Comparison of electron affinity, minimum direct gap and ionisation energy across films that contain germanium

Listed below are 9 films that contain germanium with their electron affinity, minimum direct gap and ionisation energy. All values were computed with PBE using the unnamed code.

| crystal | crystal structure | film | electron affinity (eV) | minimum direct gap (eV) | ionisation energy (eV) |
|---|---|---|---|---|---|
| SiGeSnN4(010) | P2_1/m | 7.9 Å | 5.486 | 0.2 | 5.69 |
| Ge3Sn(11-20) | R3m | 8.5 Å, H-capped | 3.860 | 0.7 | 4.51 |
| SiGe6(100) | C2/m | 16.3 Å, H-capped | 3.892 | 0.8 | 4.45 |
| K2Au2GeSe4(010) | Fddd | 10.5 Å | 3.644 | 1.6 | 5.09 |
| GeSn(010) | P2_1/m | 4.4 Å, H-capped | 3.522 | 1.7 | 4.92 |
| Ge2Sn(11-20) | P-3m1 | 4.3 Å, H-capped | 3.462 | 1.8 | 4.94 |
| SiGeSn(010) | Cm | 4.2 Å, H-capped | 3.150 | 2.0 | 4.99 |
| BaLi2GeS4(100) | I-42m | 10.0 Å | 3.856 | 2.3 | 6.12 |
| GeC(10-10) | wurtzite | 14.1 Å, H-capped | 1.836 | 2.5 | 4.35 |

GeC(10-10) shows the largest minimum direct gap of the set, 2.5 eV, and SiGeSnN4(010) the smallest, 0.2 eV. A larger minimum direct gap generally goes with a smaller electron affinity.

An exception is BaLi2GeS4(100). With a larger minimum direct gap than GeSn(010) (2.3 eV and 1.7 eV), it has the larger electron affinity (3.856 eV and 3.522 eV). For the 3 entries that contain silicon, the mean minimum direct gap comes to 1.0 eV. For the rest it is 1.8 eV.